**Band gap and lattice parameter a of crystals with the spinel structure that contain sulfur**

The table below lists the band gap and lattice parameter a of 6 crystals with the spinel structure that contain sulfur, calculated with PBEsol+D3 in GPAW 26.7.0. Band gaps calculated with PBEsol+D3 are usually smaller than measured ones.

| crystal | band gap (eV) | a (Å) |
|---|---|---|
| ZnAl2S4 | 2.3 | 9.9079 |
| Al2HgS4 | 1.5 | 10.2054 |
| In2CdS4 | 1.3 | 10.7439 |
| Ga2CdS4 | 1.5 | 10.2965 |
| ZnIn2S4 | 1.4 | 10.4840 |
| Al2CdS4 | 2.5 | 10.1734 |

A larger band gap mostly goes together with a smaller lattice parameter a in this table. A counterexample is given by Al2CdS4 and ZnAl2S4. Although Al2CdS4 has the larger band gap (2.5 eV against 2.3 eV), a larger lattice parameter a is obtained for it (10.1734 Å against 9.9079 Å). When only the 3 crystals that contain aluminium are considered, the mean lattice parameter a is 10.0956 Å. The rest average 10.5081 Å. Of all entries, In2CdS4 has the largest lattice parameter a, at 10.7439 Å, while ZnAl2S4 has the smallest lattice parameter a, at 9.9079 Å. The series Al2CdS4 10.1734 Å, Ga2CdS4 10.2965 Å, In2CdS4 10.7439 Å differs only in one element, taken from successive rows of the same group. The lattice parameter a rises steadily along it.